Table of c-axis product of resistivity and mean free path, density of states at the Fermi level and density for crystals that contain tantalum

For 6 crystals that contain tantalum, this entry gives c-axis product of resistivity and mean free path, density of states at the Fermi level and density as obtained from PBEsol calculations in GPAW 26.7.0.

```
crystal	structure	c-axis product of resistivity and mean free path (×10⁻¹⁶ Ω m²)	DOS at the Fermi level (states/eV per atom)	density (g/cm³)
TaP	WC type	38.32	0.142	11.3
TaNbC	P3m1	24.27	0.258	11.5
TaC	WC type	9.86	0.808	14.1
HfTaC2	R-3m	9.51	0.282	13.7
TiTaC2	R-3m	9.17	0.297	10.0
TaNbC2	R-3m	8.55	0.342	11.3
```

Between TaNbC2, at 8.55 ×10⁻¹⁶ Ω m², and TaP, at 38.32 ×10⁻¹⁶ Ω m², lie all other c-axis products of resistivity and mean free path of the table. In most cases, a crystal whose c-axis product of resistivity and mean free path is larger has a lower density of states at the Fermi level. TaC runs against this tendency: its c-axis product of resistivity and mean free path of 9.86 ×10⁻¹⁶ Ω m² is larger than that of TiTaC2 (9.17 ×10⁻¹⁶ Ω m²), yet its density of states at the Fermi level, 0.808 states/eV per atom, is higher than the 0.297 states/eV per atom of TiTaC2.